**Defect formation energy and gap between filled and empty levels calculated for point defects in crystals that contain silicon**

For 12 point defects in crystals that contain silicon, the defect formation energy and gap between filled and empty levels were obtained from PBEsol calculations carried out in the unnamed plane-wave code, and the results are compiled below.

| crystal | crystal structure | defect | defect formation energy (eV) | gap between filled and empty levels (eV) |
|---|---|---|---|---|
| SiGe3Sn2N8 | R3m | H interstitial, cell of 29 atoms | 1.2 | 0.00 |
| Si3GeO8 | P1 | Ge-on-Si antisite (site 2 of 3), cell of 24 atoms | 3.7 | 4.58 |
| ZrHf2Si3N8 | P1 | N vacancy (site 8 of 8), cell of 27 atoms | 3.2 | 0.02 |
| SiGe5N8 | Cc | Ge vacancy (site 5 of 5), cell of 27 atoms | 9.4 | 0.00 |
| Si5Ge3 | Amm2 | Cu interstitial, +1% biaxial strain in the (100) plane, cell of 33 atoms | 1.3 | 0.00 |
| Si | diamond | Cu interstitial, cell of 55 atoms | 1.2 | 0.00 |
| Si6GeSn3C2 | P3 | Si-on-C antisite (site 1 of 2), cell of 36 atoms | 0.2 | 0.31 |
| SiGe3O8 | C2 | Si-on-Ge antisite (site 1 of 2), cell of 24 atoms | −3.5 | 4.01 |
| HfSiC2 | R3m | Si vacancy, cell of 27 atoms | 7.1 | 0.00 |
| Si2Ge | Cm | Ge-on-Si antisite (site 2 of 8), cell of 24 atoms | 0.0 | 0.38 |
| Si2Te | – | Si-on-Te antisite, sheet, cell of 24 atoms | 1.2 | 0.00 |
| MgSiO3 | R3c | Si-on-Mg antisite, cell of 40 atoms | 5.5 | 2.34 |

Among the crystals listed, the Ge vacancy in SiGe5N8 exhibits the highest defect formation energy, at 9.4 eV, while the Si-on-Ge antisite in SiGe3O8 exhibits the lowest, at −3.5 eV. No clear relation between gap between filled and empty levels and defect formation energy is apparent in this set. Neutral defects are considered, with energies referenced to the pure elements as the source and sink of atoms.